Below are the band gaps of 6 crystals that contain iodine, as calculated using PBEsol in ABINIT. Relaxed structures from PBE+D3(BJ) served as the starting point for these calculations. The mean atomic mass column comes from the formula alone and involves no calculation.

```
crystal          mean atomic mass (u)  band gap (eV)
VI2 (CdI2 type)                101.58            0.8
TaIN (P3m1)                    107.29            0.0
BiI3 (R-3)                     147.42            2.3
BiSbI6 (R3)                    136.52            2.1
SbI3 (R-3)                     125.62            2.0
ZrPtP2I2 (Pm)                  100.34            0.0
```

The data suggest that the band gap is generally larger for crystals with a higher mean atomic mass. This does not hold for every pair. TaIN has the higher mean atomic mass (107.29 u against 101.58 u for VI2), yet its band gap is smaller: 0.0 eV against 0.8 eV.